This table lists ionisation energy, band gap and electron affinity for 10 films with (110) faces. All values were calculated with PBEsol in SIESTA 5.4.2. The input structures had been relaxed with PBE.

| crystal | crystal structure | film | ionisation energy (eV) | band gap (eV) | electron affinity (eV) |
|---|---|---|---|---|---|
| Sc2Si2O7(110) | C2/m | 5.1 Å | 6.84 | 3.53 | 3.31 |
| CsTlICl(110) | P4mm | 3.5 Å | 4.84 | 3.03 | 1.82 |
| AlCuS2(110) | I-42d | 7.5 Å | 5.54 | 1.82 | 3.71 |
| MgSnP2(110) | I-42d | 4.2 Å | 5.54 | 1.48 | 4.06 |
| GaAs(110) | zinc blende | 16.3 Å | 4.85 | 0.74 | 4.11 |
| Ba3ZnP2S(110) | P4/mmm | 9.9 Å | 2.80 | 0.64 | 2.17 |
| GeSn(110) | zinc blende | 8.8 Å, H-capped | 4.47 | 0.61 | 3.86 |
| MgGeP2(110) | I-42d | 6.2 Å | 5.12 | 0.52 | 4.60 |
| CsNaAu2(110) | P4/mmm | 5.6 Å | 3.08 | 0.29 | 2.79 |
| TiC(110) | zinc blende | 10.0 Å | 3.23 | 0.24 | 3.00 |

Crystals with a larger band gap mostly have a higher ionisation energy as well. CsTlICl(110) and MgSnP2(110) run against this tendency. The band gap of CsTlICl(110) is larger, at 3.03 eV against 1.48 eV. Yet its ionisation energy is lower, at 4.84 eV against 5.54 eV. The band gap ranges from 0.24 eV for TiC(110) to 3.53 eV for Sc2Si2O7(110).